The table holds calculated mean nearest-neighbour distance and density. It covers 9 crystals that contain germanium. The method is LDA, and the program is GPAW. Mean atomic masses were not calculated by the method. They are taken from the formula.

| crystal | mean nearest-neighbour distance (Å) | density (g/cm³) | mean atomic mass (u) |
|---|---|---|---|
| Si4GeC (Imm2) | 2.164 | 3.275 | 33 |
| SiGeN2O (Cc) | 1.695 | 3.778 | 29 |
| Cs2Ge2IBr3Cl2 (P1) | 2.779 | 4.484 | 85 |
| Ge3Sn (P6_3mc) | 2.494 | 5.598 | 84 |
| Ge5C (I-4m2) | 2.249 | 5.646 | 63 |
| Ge2TeSe (R-3m) | 2.809 | 6.383 | 88 |
| SrCuGe3 (Fmm2) | 2.581 | 6.472 | 74 |
| Co7Ge4 (P-6m2) | 2.302 | 9.226 | 64 |
| Ti3Ta3SiGe2 (P-62m) | 2.554 | 10.301 | 96 |

Where the mean atomic mass is higher, the mean nearest-neighbour distance is usually larger too. Ti3Ta3SiGe2 and Cs2Ge2IBr3Cl2 are one exception to this. The mean atomic mass of Ti3Ta3SiGe2 is higher (96 u against 85 u). Its mean nearest-neighbour distance is smaller (2.554 Å against 2.779 Å). The mean nearest-neighbour distance ranges from 1.695 Å for SiGeN2O to 2.809 Å for Ge2TeSe.